# Density and mean nearest-neighbour distance for a set of crystals that contain hafnium

For this exercise I calculated the density and mean nearest-neighbour distance of 9 crystals that contain hafnium with PBEsol, running VASP 6.6.1, and collected the results in the table below. I did not calculate the mean atomic mass. It comes directly from the chemical formula.

```
crystal	density (g/cm³)	mean atomic mass (u)	mean nearest-neighbour distance (Å)
HfSi2GeO8 (Cmm2)	6.44	36	1.8211
HfW3O8 (C222)	10.56	72	1.9810
Hf3Ti2MoN6 (C2/m)	10.70	68	2.1555
Sr2HfPbO6 (Pmm2)	7.53	66	2.1660
Hf2Te2HF3 (Fmmm)	6.17	84	2.1932
Zr3Hf5N8 (P2/m)	11.53	80	2.2403
ZrHfC2 (R-3m)	9.78	73	2.3134
HfWSi (Pnma)	13.34	130	2.5696
KLaHf2Se6 (P4/mmm)	6.20	101	2.7623
```

The largest mean nearest-neighbour distance in the table belongs to KLaHf2Se6 (2.7623 Å), the smallest to HfSi2GeO8 (1.8211 Å). On the whole, mean nearest-neighbour distance rises with mean atomic mass in this table, though not in every case. Among the exceptions I count HfW3O8 and Sr2HfPbO6. Here the crystal with the higher mean atomic mass, HfW3O8 (72 u against 66 u), has the smaller mean nearest-neighbour distance (1.9810 Å against 2.1660 Å).